**Worked example: substitution energy and distance to the site's neighbours of aluminium-doped crystals**

The following table collects the substitution energy and distance to the site's neighbours for 9 aluminium-doped crystals. Every entry comes from a calculation with PET-OMat-S in UPET 0.3.1.

```
crystal     crystal structure                      defect  substitution energy (eV)  mean distance to neighbours (Å)
HfNi2Si2               I4/mmm  Al-doped, cell of 25 atoms                       0.9                           2.4236
SiGe                    P-6m2  Al-doped, cell of 36 atoms                       0.3                           2.4583
SiGe3                    P3m1  Al-doped, cell of 36 atoms                       0.1                           2.4808
CdSnSe2                P4/mmm  Al-doped, cell of 32 atoms                       0.1                           2.6816
ZnCd3Se4                P-43m  Al-doped, cell of 32 atoms                      -0.1                           2.4519
CuAsS                    Pnma  Al-doped, cell of 24 atoms                      -0.3                           2.4434
Zn2SiGeAs4                I-4  Al-doped, cell of 32 atoms                      -0.4                           2.4539
ZnCd2HgSe4                 Cm  Al-doped, cell of 32 atoms                      -1.1                           2.4633
GeCS4                     I-4  Al-doped, cell of 30 atoms                      -1.2                           2.2966
```

Comparing substitution energy with distance to the site's neighbours, we find no clear relation between the two in this table. If we pick out the 4 crystals that contain silicon, their mean substitution energy is 0.2 eV, compared with -0.5 eV for the remaining ones. Of all the crystals listed, Al-doped HfNi2Si2 has the highest substitution energy, 0.9 eV, while Al-doped GeCS4 has the lowest, -1.2 eV. The defects are neutral, and their energies are for atoms exchanged with the pure elements.